All values in the following table come from r2SCAN calculations in the unnamed plane-wave code and give the formation energy, elastic constant C11, Young's modulus and elastic constant C12 of 10 crystals of two elements.

```
crystal,structure,formation energy (eV/atom),C11 (GPa),Young's modulus (GPa),C12 (GPa)
RuO2,Pa-3,-1.12,509.0,421.6,213.35
Mo2N,P-31m,-0.32,474.5,334.0,169.62
V3Ni,Pm-3n,-0.17,403.9,269.8,121.10
Ni8W,I4/mmm,-0.01,410.0,259.2,114.96
LiPt8,I4/mmm,-0.20,379.6,248.1,150.29
YB6,Pm-3m,-0.47,480.7,228.1,28.68
ThIr2,cubic Laves,-0.87,294.5,215.6,177.67
InPd,CsCl type,-0.57,154.0,94.2,121.23
SiSn,NiAs type,0.49,92.6,70.4,41.84
Ga2Pt,antifluorite,-0.63,154.0,64.7,123.54
```

Sorting the table by formation energy shows the elastic constant C12 mostly falling, so crystals with a higher formation energy usually have a lower elastic constant C12. The tendency does not hold for V3Ni and YB6. Although the formation energy of V3Ni is higher (-0.17 eV/atom against -0.47 eV/atom), its elastic constant C12 is higher than that of YB6 (121.10 GPa against 28.68 GPa). The formation energy ranges from -1.12 eV/atom for RuO2 up to 0.49 eV/atom for SiSn.